How films that contain oxygen compare in ionisation energy, surface energy and electron affinity

For 7 films that contain oxygen, we calculated the ionisation energy, surface energy and electron affinity with PBE, using the unnamed code, and gathered the results in the table.

| crystal | crystal structure | film | ionisation energy (eV) | surface energy (J/m²) | electron affinity (eV) |
|---|---|---|---|---|---|
| BaSrO2(11-20) | R-3m | 5.7 Å | 2.62 | 1.1 | 1.7 |
| NaLaO2(110) | I4_1/amd | 10.2 Å | 3.53 | 1.1 | 1.7 |
| HfTiO4(100) | C2/m | 18.3 Å | 5.72 | 1.4 | 3.5 |
| HfSnO4(101) | I4_1/amd | 9.7 Å | 6.37 | 0.9 | 4.4 |
| TaVO5(010) | P2_1/m | 7.5 Å | 6.68 | 0.5 | 5.0 |
| SiO2(001) | P4_2/mnm | 6.7 Å | 6.89 | 2.7 | 4.6 |
| AgReO4(001) | I4_1/a | 14.5 Å | 7.44 | 0.2 | 5.0 |

Here electron affinity and ionisation energy go hand in hand. Where the electron affinity is larger, the ionisation energy is usually higher too. Compare TaVO5(010) with SiO2(001). TaVO5(010) has a larger electron affinity, 5.0 eV against 4.6 eV, and still its ionisation energy, at 6.68 eV, is lower than that of SiO2(001), at 6.89 eV.